# Comparing crystals of space group Im-3m by bulk modulus, lattice parameter a and density

The table below lists the bulk modulus, lattice parameter a and density of 9 crystals of space group Im-3m, all calculated with PBE in the unnamed plane-wave code.

| crystal | bulk modulus (GPa) | a (Å) | density (g/cm³) |
|---|---|---|---|
| AlFe3Co4 | 184.9 | 5.70 | 7.7 |
| Al4Co3Ru | 185.6 | 5.79 | 6.6 |
| AlRu4Ge3 | 212.3 | 6.04 | 9.8 |
| InMo7 | 230.9 | 6.39 | 10.0 |
| Y3ScCu4 | 73.5 | 6.86 | 5.8 |
| Li4Mg3Bi | 28.1 | 6.89 | 3.1 |
| Y3ScAu4 | 89.2 | 7.12 | 10.1 |
| Y3Mg4Sc | 42.8 | 7.51 | 3.2 |
| InSb7 | 55.7 | 7.59 | 7.4 |

Crystals with a higher bulk modulus tend to have a smaller lattice parameter a, though not in every case. The trend does not hold for InMo7 and AlFe3Co4. With 230.9 GPa against 184.9 GPa, InMo7 is the one whose bulk modulus is higher, but its lattice parameter a is larger (6.39 Å against 5.70 Å).

The comparison of InSb7 with Li4Mg3Bi also goes against the trend. The bulk modulus of InSb7 is higher (55.7 GPa versus 28.1 GPa), while its lattice parameter a (7.59 Å) is larger than that of Li4Mg3Bi (6.89 Å). The 3 crystals that contain aluminium have a mean lattice parameter a of 5.84 Å, compared with 7.06 Å for the rest. InSb7 has the largest lattice parameter a in the table, at 7.59 Å, and AlFe3Co4 the smallest, at 5.70 Å.

Expect slightly low densities here, since PBE usually gives volumes a little larger than measured.